# Crystals that contain oxygen and their Poisson's ratio, Debye temperature and mean nearest-neighbour distance

The Poisson's ratio, Debye temperature and mean nearest-neighbour distance of 9 crystals that contain oxygen are given below. Each value is a calculated result. The calculations used MACE-MPA-0+D3(BJ) in MACE 0.3.16.

| crystal | Poisson's ratio | elastic Debye temperature (K) | mean nearest-neighbour distance (Å) |
|---|---|---|---|
| AlIn3O4 (Amm2) | 0.373 | 280.7 | 2.02 |
| Zr3Hf3Si2O16 (F222) | 0.336 | 530.7 | 1.90 |
| Sr2TaBiO6 (P2_1/c) | 0.319 | 347.2 | 2.14 |
| LuAl2GaO6 (Cm) | 0.311 | 515.7 | 1.83 |
| Ga8GeSnO16 (P-1) | 0.299 | 513.5 | 1.88 |
| Lu3YO6 (R3) | 0.291 | 412.5 | 2.18 |
| Hf2SiGeO8 (P-1) | 0.273 | 584.0 | 1.86 |
| Mg4Zn3O7 (Imm2) | 0.267 | 675.0 | 2.11 |
| SiGeSn2O8 (Cmm2) | 0.265 | 665.4 | 1.88 |

Crystals with a higher Debye temperature mostly have a lower Poisson's ratio. This is a tendency, not a strict rule. An exception: Zr3Hf3Si2O16 has a Debye temperature of 530.7 K, above the 412.5 K of Lu3YO6. Its Poisson's ratio, 0.336, is higher than the 0.291 of Lu3YO6. Of all crystals here, Mg4Zn3O7 has the highest Debye temperature. Its value is 675.0 K. The lowest Debye temperature is that of AlIn3O4, at 280.7 K.